This table gives the band gap, ionisation energy and electron affinity for 8 films with (10-10) faces. The values come from calculations with PBE, done in VASP. The geometry of each crystal was relaxed beforehand, using PBEsol.

```
crystal	crystal structure	film	band gap (eV)	ionisation energy (eV)	electron affinity (eV)
BN(10-10)	wurtzite	11.0 Å	3.84	6.425	2.589
AgCl(10-10)	wurtzite	10.9 Å	1.57	6.388	4.822
ZnSe(10-10)	wurtzite	13.8 Å	1.68	5.608	3.926
SiC(10-10)	P6_3mc	10.7 Å, H-capped	2.57	5.003	2.434
GaAs(10-10)	wurtzite	10.4 Å	0.98	4.872	3.890
HgTe(10-10)	wurtzite	12.0 Å	0.40	4.815	4.415
SiGe(10-10)	wurtzite	16.9 Å, H-capped	0.64	4.298	3.661
ZrSiC2(10-10)	P6_3mc	14.3 Å	0.20	3.196	2.993
```

The band gap and the ionisation energy tend to rise together. Where the band gap is larger, the ionisation energy is mostly higher too. The tendency fails for SiC(10-10) and AgCl(10-10). Of the two, SiC(10-10) has the larger band gap, with 2.57 eV against 1.57 eV. But the ionisation energy of SiC(10-10) is lower: 5.003 eV against 6.388 eV.